**Calculated density of states near the Fermi level and Young's modulus of crystals that contain phosphorus**

The following table covers 12 crystals that contain phosphorus. Their density of states near the Fermi level and Young's modulus are not measured values but results of PBE calculations that I carried out with the unnamed code.

| crystal | structure | DOS within 0.2 eV of the Fermi level (states/eV per atom) | Young's modulus (GPa) |
|---|---|---|---|
| NbP | rock salt | 0.75 | 205.2 |
| CoSnPF | P4/mmm | 0.64 | 74.5 |
| Cd2PbP2 | P-4m2 | 0.44 | 34.7 |
| Mg6Zn2PN | P4/mmm | 0.38 | 68.7 |
| HfTiSbP | P6_3mc | 0.28 | 174.9 |
| CaMgZr2P4 | P4/mmm | 0.26 | 139.8 |
| TaNb2P3 | P-6m2 | 0.21 | 295.1 |
| TaNbAsP | Imm2 | 0.16 | 262.4 |
| Ta2AsP | Imm2 | 0.14 | 269.5 |
| YP | rock salt | 0.11 | 144.3 |
| Li2AuP | P6_3/mmc | 0.08 | 73.7 |
| GaInBiP | R3m | 0.07 | 59.7 |

At 0.75 states/eV per atom, the density of states near the Fermi level of NbP is the highest in the set. The lowest density of states near the Fermi level belongs to GaInBiP, with 0.07 states/eV per atom. Sorting the crystals by Young's modulus does not bring their densities of states near the Fermi level into any recognizable pattern. A similar Young's modulus need not mean a similar density of states near the Fermi level. CoSnPF and Li2AuP have Young's moduli of 74.5 GPa and 73.7 GPa, but densities of states near the Fermi level of 0.64 states/eV per atom and 0.08 states/eV per atom.